Density of states near the Fermi level and change in volume per atom of point defects in crystals that contain silicon

Tabulated are calculated density of states near the Fermi level and change in volume per atom (HSE06, the unnamed code) for 15 point defects in crystals that contain silicon.

```
crystal      crystal structure                      defect  DOS within 0.4 eV of the Fermi level (states/eV per atom)  change in volume (%)
Hf3Si2                  P4/mbm  Ga-doped, cell of 30 atoms                                                       0.53                 0.394
Mo5Si3                  I4/mcm                        5% V                                                       0.46                -0.657
Ti6SiGe2                 P-62m  Sb-doped, cell of 54 atoms                                                       0.44                 1.175
Ta2Si                   I4/mcm  Hf-doped, cell of 24 atoms                                                       0.42                 0.853
Zr5Si3                P6_3/mcm  Ge-doped, cell of 48 atoms                                                       0.37                 0.167
HfNi2Si2                I4/mmm   W-doped, cell of 45 atoms                                                       0.34                -1.091
YSi2                  I4_1/amd  Sb-doped, cell of 54 atoms                                                       0.33                 1.989
Sc2AlSi2                P4/mbm  Ge-doped, cell of 30 atoms                                                       0.32                 0.133
TiSi2                     Fddd                    12.5% Mg                                                       0.28                 1.777
Zr2PtIr3Si4              P-4m2  Hf-doped, cell of 30 atoms                                                       0.27                -0.125
CoSi2                 fluorite  Ir-doped, cell of 24 atoms                                                       0.26                 2.667
NiSi                     P2_13                    12.5% Sn                                                       0.26                 5.936
NiSi2                 fluorite  Bi-doped, cell of 48 atoms                                                       0.25                 5.743
FeCo2Si                Heusler  Pb-doped, cell of 32 atoms                                                       0.12                 3.478
Si2Ge9C                   P3m1  Bi-doped, cell of 36 atoms                                                       0.10                 2.619
```

Among these crystals, Ga-doped Hf3Si2 shows the highest density of states near the Fermi level and Bi-doped Si2Ge9C the lowest, with 0.53 states/eV per atom and 0.10 states/eV per atom. Density of states near the Fermi level and change in volume per atom tend to move in opposite directions across the table. One departure: Ga-doped Hf3Si2 exceeds W-doped HfNi2Si2 in density of states near the Fermi level (0.53 states/eV per atom against 0.34 states/eV per atom), while its change in volume per atom of 0.394 % is larger than the -1.091 % of W-doped HfNi2Si2. Likewise, the higher density of states near the Fermi level of Sb-doped Ti6SiGe2 relative to Hf-doped Zr2PtIr3Si4 (0.44 states/eV per atom vs. 0.27 states/eV per atom) coincides with a larger change in volume per atom (1.175 % vs. -0.125 %).